**Computed Poisson's ratio and electronic permittivity for crystals that contain aluminium**

The table we put together listed the Poisson's ratio and electronic permittivity of 8 crystals that contain aluminium, all calculated with PBEsol in VASP.

| crystal | structure | Poisson's ratio | electronic relative permittivity |
|---|---|---|---|
| ScAlO3 | C2/m | 0.29 | 3.81 |
| ScAlO3 | P6_3/mmc | 0.28 | 4.10 |
| NbAlO4 | P2/c | 0.31 | 5.05 |
| Al3InB2N6 | P1 | 0.25 | 5.35 |
| YAl2GaN4 | Pm | 0.33 | 5.81 |
| Sr2VAlO6 | Fm-3m | 0.24 | 6.31 |
| Al2Cu3RhO6 | C2/m | 0.33 | 7.14 |
| Al2CdTe4 | P-42m | 0.29 | 8.47 |

Between Poisson's ratio and electronic permittivity we found no clear relation in this table.